Using GPAW with PBE+D3(BJ), maximum gap near the Fermi level and maximum shift of a host atom were calculated for 11 lithium interstitials in crystals that contain selenium. The table gives the results.

\begin{tabular}{lrrrr}
\hline
crystal & crystal structure & defect & max. gap near the Fermi level (eV) & max. shift of a host atom (Å) \\
\hline
Ga2In2Se3S & P3m1 & Li interstitial, cell of 33 atoms & 0.559 & 0.10 \\
WSe2 & P6\_3/mmc & Li interstitial, −4.5\% biaxial strain in the (0001) plane, cell of 25 atoms & 0.864 & 0.94 \\
GaSe & P-6m2 & Li interstitial, cell of 33 atoms & 0.779 & 0.17 \\
Ga2TeSe & P-6m2 & Li interstitial, cell of 33 atoms & 0.219 & 0.10 \\
Mo2TeSe3 & P3m1 & Li interstitial, cell of 25 atoms & 0.367 & 0.10 \\
Se & P3\_221 & Li interstitial, cell of 28 atoms & 0.381 & 0.27 \\
MoSe2 & P6\_3/mmc & Li interstitial, cell of 25 atoms & 0.637 & 0.99 \\
Ga2SeS & P-3m1 & Li interstitial, cell of 49 atoms & 1.118 & 0.09 \\
Ga7InSe8 & P3m1 & Li interstitial, cell of 49 atoms & 0.614 & 0.20 \\
Ga3InSe2S2 & P3m1 & Li interstitial, cell of 33 atoms & 0.806 & 0.26 \\
W3MoSe2S6 & P3m1 & Li interstitial, cell of 37 atoms & 0.454 & 0.15 \\
\hline
\end{tabular}

For these entries, maximum gap near the Fermi level and maximum shift of a host atom appear unrelated.